**Density of states near the Fermi level, formation energy and volume per atom for a set of crystals that contain germanium**

For 13 crystals that contain germanium we tabulate the density of states near the Fermi level, formation energy and volume per atom. These are computed results, obtained with r2SCAN using VASP 6.6.1. A word of caution: calculations like these cannot establish that every crystal listed can be made, and some exist only on paper.

| crystal | structure | DOS within 0.2 eV of the Fermi level (states/eV per atom) | formation energy (eV/atom) | volume per atom (Å³) |
|---|---|---|---|---|
| Ni3IrSi3Ge | Pm | 0.25 | -0.479 | 12.937 |
| Co2Pt2Si3Ge | Pm | 0.20 | -0.527 | 13.511 |
| NiPt3Si3Ge | Pm | 0.25 | -0.582 | 14.673 |
| Pd4PtGe | P-6m2 | 0.71 | -0.188 | 15.176 |
| PtW2Ge5 | P4/mmm | 0.70 | 0.593 | 15.938 |
| HfSi3Ge2C2 | Pm | 0.08 | 0.062 | 16.421 |
| NiPdGe4 | R-3m | 0.36 | -0.121 | 16.702 |
| Rh3Ge2Se2 | R-3m | 0.37 | -0.253 | 17.052 |
| LaIrGe3 | I4mm | 0.29 | -0.792 | 19.978 |
| ZrTiGe | R3m | 0.49 | -0.285 | 20.284 |
| ThGe2 | I4_1/amd | 0.52 | -0.560 | 22.895 |
| InCdGe | half-Heusler | 0.54 | 0.148 | 25.056 |
| Ge5Sn3 | Pmm2 | 0.05 | 0.063 | 27.274 |

Sorting the crystals by formation energy does not bring any clear order to the density of states near the Fermi level. The density of states near the Fermi level ranges from 0.05 states/eV per atom for Ge5Sn3 up to 0.71 states/eV per atom for Pd4PtGe. The 4 crystals that contain silicon have a mean density of states near the Fermi level of 0.20 states/eV per atom, the others a mean of 0.45 states/eV per atom.